Below are calculated density and mean nearest-neighbour distance for 9 crystals of space group Cm. The values come from rigid-ion Morse calculations run in LAMMPS. Unlike the other columns, the mean atomic mass does not come from the calculations but from the formula.

\begin{tabular}{lrrr}
\hline
crystal & mean atomic mass (u) & density (g/cm³) & mean nearest-neighbour distance (Å) \\
\hline
MgZnSiO4 & 26.0 & 3.8 & 1.715 \\
MgGeO3 & 29.0 & 4.4 & 1.827 \\
GeSn3O8 & 46.4 & 5.9 & 1.912 \\
Zn5CoO6 & 40.2 & 5.7 & 1.962 \\
Sc3AlO6 & 25.8 & 3.8 & 1.962 \\
MgZn3O4 & 35.6 & 5.0 & 1.963 \\
Li2TiCoO4 & 23.1 & 4.2 & 1.965 \\
Mg2TiSn3O10 & 38.3 & 5.0 & 1.965 \\
MgCoO2 & 28.8 & 4.0 & 1.981 \\
\hline
\end{tabular}

Of all entries, the mean nearest-neighbour distance is largest for MgCoO2, at 1.981 Å, and smallest for MgZnSiO4, at 1.715 Å. In this set, knowing the mean nearest-neighbour distance gives no useful indication of the mean atomic mass.